## Computed minimum direct gap, ionisation energy and electron affinity across films that contain tellurium

We report the minimum direct gap, ionisation energy and electron affinity of 8 films that contain tellurium. The values were obtained from PBE calculations in GPAW. All structures were first relaxed with PBEsol, a method other than the one used here.

| crystal | crystal structure | film | minimum direct gap (eV) | ionisation energy (eV) | electron affinity (eV) |
|---|---|---|---|---|---|
| HgZnTe2(11-20) | R3m | 8.9 Å | 1.2 | 5.0 | 3.8 |
| GeSnTe2(010) | Cm | 4.3 Å | 0.7 | 4.3 | 3.6 |
| Pb5TeSe4(110) | C2/m | 8.2 Å | 1.0 | 4.4 | 3.4 |
| Ge2TeS(11-20) | R3m | 8.0 Å | 0.9 | 4.8 | 4.0 |
| Sb2Te2Se(010) | C2/m | 8.4 Å | 0.6 | 4.5 | 4.0 |
| Te8S(100) | C2 | 3.7 Å | 1.3 | 4.7 | 3.6 |
| Hg2TeSe(11-20) | R3m | 9.0 Å | 0.6 | 5.1 | 4.4 |
| NaInTe2(101) | I4/mcm | 5.4 Å | 1.5 | 4.3 | 3.0 |

The minimum direct gap mostly decreases as the electron affinity increases, so a larger electron affinity usually means a smaller minimum direct gap. The tendency does not hold for HgZnTe2(11-20) and GeSnTe2(010). Although HgZnTe2(11-20) has a larger electron affinity, 3.8 eV compared with 3.6 eV, its minimum direct gap of 1.2 eV is larger than the 0.7 eV of GeSnTe2(010). A mean minimum direct gap of 0.7 eV is found for the 3 crystals that contain selenium, while the other crystals average 1.1 eV.